Crystals that contain lutetium compared by density and Debye temperature

We calculate the density and Debye temperature of 13 crystals that contain lutetium with PBEsol, using GPAW 26.7.0, and collect the results in the table below. Unlike the other columns, the mean atomic mass comes directly from the formula rather than from the calculations.

```
crystal       structure  mean atomic mass (u)  density (g/cm³)  elastic Debye temperature (K)
LaLuV2O8          I-4m2                 45.31              5.5                         393.03
LuYF6              P2/m                 47.23              5.6                         388.54
KLuF4              R-3m                 48.34              5.3                         324.33
Sr2LuFeO6         Fm-3m                 50.20              6.6                         482.63
LuMg3Sc2          P-3m1                 56.30              4.0                         304.68
CsLuF4             R-3m                 63.98              6.1                         261.17
Lu2CdS4          spinel                 84.37              6.0                         236.54
LuBSe3             R-3c                 84.54              5.9                         235.58
LuGa3        Cu3Au type                 96.03              9.0                         286.07
LuIn2Si          P4/mmm                108.17              8.6                         237.39
LuPdSb     half-Heusler                134.38             10.1                         263.88
LuInCuAu          F-43m                137.58             12.4                         200.26
LuAuSn     half-Heusler                163.55             11.6                         234.21
```

In most cases, the crystal with the higher mean atomic mass has the lower Debye temperature. The tendency does not hold for LuPdSb and Lu2CdS4. With a mean atomic mass of 134.38 u, LuPdSb exceeds Lu2CdS4 (84.37 u) in this respect, but its Debye temperature of 263.88 K is higher than that of Lu2CdS4, which is 236.54 K. The Debye temperature ranges from 200.26 K for LuInCuAu to 482.63 K for Sr2LuFeO6.